## Computed formation energy and lattice parameter a for crystals with the half-Heusler structure that contain lead

For 6 crystals with the half-Heusler structure that contain lead, the formation energy and lattice parameter a were obtained from LDA calculations in GPAW and are collected in the following table. The mean atomic mass in the table is not a result of the calculations but follows directly from the chemical formula.

```
crystal  formation energy (eV/atom)  mean atomic mass (u)   a (Å)
YAuPb                       -0.8209                   164  6.6662
HfPdPb                      -0.5365                   164  6.3040
LiPbBi                      -0.1250                   141  7.2097
YCdPb                       -0.2408                   136  6.8346
YGaPb                       -0.2640                   122  6.7336
YZnPb                       -0.3382                   120  6.5472
```

A tendency for the formation energy to be higher in crystals whose lattice parameter a is larger can be seen in the table. This tendency does not hold for YAuPb and HfPdPb. Although YAuPb has the larger lattice parameter a of the two (6.6662 Å against 6.3040 Å), its formation energy, -0.8209 eV/atom, is lower than that of HfPdPb, -0.5365 eV/atom. Among the crystals considered, LiPbBi has the largest lattice parameter a, at 7.2097 Å, while the smallest lattice parameter a, 6.3040 Å, is obtained for HfPdPb.